Calculated density and volume per atom for crystals of two elements

I ran 20 crystals of two elements through GPAW at the PBEsol+D3(BJ)+ATM level. The table gives their density and volume per atom. The mean atomic mass is not a result of the runs. It comes from the formula.

| crystal | structure | density (g/cm³) | volume per atom (Å³) | mean atomic mass (u) |
|---|---|---|---|---|
| Ta3Ru | Fm-3m | 16.75 | 16.0 | 160.98 |
| RbAu | CsCl type | 7.85 | 29.9 | 141.22 |
| SnTe | rock salt | 6.89 | 29.7 | 123.16 |
| AlIr | CsCl type | 13.89 | 13.1 | 109.60 |
| HfC | rock salt | 13.08 | 12.1 | 95.25 |
| AgCl | rock salt | 6.08 | 19.6 | 71.66 |
| SnO | P4/nmm | 6.91 | 16.2 | 67.35 |
| Ti3Sn | Fm-3m | 6.57 | 16.6 | 65.58 |
| TiSe | NiAs type | 6.60 | 15.9 | 63.42 |
| Ti3Nb | Cu3Au type | 6.04 | 16.3 | 59.13 |
| Ti3Al | Fm-3m | 4.56 | 15.5 | 42.65 |
| Al2Cu | I4/mcm | 4.64 | 14.0 | 39.17 |
| Al2Cu | P4/mmm | 4.20 | 15.5 | 39.17 |
| FeSi2 | P4/mmm | 5.13 | 12.1 | 37.34 |
| NaCl | rock salt | 2.32 | 20.9 | 29.22 |
| MgS | zinc blende | 2.13 | 22.0 | 28.18 |
| MgSi | P4/mmm | 2.67 | 16.3 | 26.20 |
| CaC2 | I4/mmm | 2.36 | 15.0 | 21.37 |
| SiO2 | rutile | 4.23 | 7.9 | 20.03 |
| BN | zinc blende | 3.56 | 5.8 | 12.41 |

Density and mean atomic mass tend to go together. Where the density is higher, the mean atomic mass is usually higher too. SiO2 and NaCl go against this. SiO2 has the higher density of the two (4.23 g/cm³ against 2.32 g/cm³), but its mean atomic mass is lower: 20.03 u against 29.22 u. The atoms of NaCl are heavier, but NaCl is still less dense than SiO2. Each atom takes more room, 20.9 Å³ against 7.9 Å³. That explains it. The density ranges from 2.13 g/cm³ for MgS to 16.75 g/cm³ for Ta3Ru.